This table holds calculated values of change in volume per atom and substitution energy for 18 iodine-doped crystals. The calculations used MACE-MPA-0+D3(BJ) and were run in MACE 0.3.16.

| crystal | crystal structure | defect | change in volume (%) | substitution energy (eV) |
|---|---|---|---|---|
| MoS2 | R3m | I-doped, cell of 48 atoms | 2.978 | 1.51 |
| Mg2GaCuSe4 | I-42m | I-doped, cell of 40 atoms | 1.285 | 0.60 |
| ZnTe | wurtzite | I-doped, cell of 36 atoms | 0.051 | −0.44 |
| LiInAsCl | R3m | I-doped, cell of 28 atoms | 2.147 | 0.71 |
| WSeS | P-3m1 | I-doped, cell of 24 atoms | 2.797 | 1.03 |
| BiSbTe2Se | R3m | I-doped, cell of 30 atoms | 2.522 | −0.33 |
| Ga3InTeSe3 | P3m1 | I-doped, cell of 32 atoms | −0.218 | −0.33 |
| Al8Se7S | Pm | I-doped, cell of 32 atoms | 0.909 | 0.60 |
| GaInSeS | R3m | I-doped, cell of 28 atoms | 0.097 | −0.13 |
| MoSeS | Cm | I-doped, cell of 24 atoms | 4.561 | 1.21 |
| Al4TeSe2S | P3m1 | I-doped, cell of 32 atoms | 1.310 | 0.52 |
| WTeS | P-6m2 | I-doped, cell of 24 atoms | 1.649 | 0.29 |
| BiSb5Te6 | P3m1 | I-doped, cell of 36 atoms | 0.847 | −0.46 |
| LaBr3 | P6_3/m | I-doped, cell of 24 atoms | 1.525 | 0.67 |
| KLiTe | P4/nmm | I-doped, −1% biaxial strain in the (001) plane, cell of 24 atoms | 2.695 | −0.08 |
| CuBS2 | I-42d | I-doped, cell of 32 atoms | 3.565 | 2.21 |
| WMo3Te2Se6 | P3m1 | I-doped, cell of 36 atoms | 1.113 | 0.42 |
| Ga4TeSe3 | P3m1 | I-doped, +2.4% biaxial strain in the (0001) plane, cell of 32 atoms | 0.319 | 0.22 |

Crystals with a higher substitution energy mostly have a larger change in volume per atom as well. Compare I-doped Al8Se7S and I-doped BiSbTe2Se: the substitution energy is 0.60 eV for I-doped Al8Se7S and −0.33 eV for I-doped BiSbTe2Se, while the change in volume per atom is 0.909 % and 2.522 %. Against the tendency, the change in volume per atom of I-doped Al8Se7S is smaller. Among the 9 crystals that contain tellurium, the substitution energy averages −0.02 eV. Outside this group the average is 0.93 eV. No crystal in the table exceeds the substitution energy of I-doped CuBS2, and none falls below that of I-doped BiSb5Te6.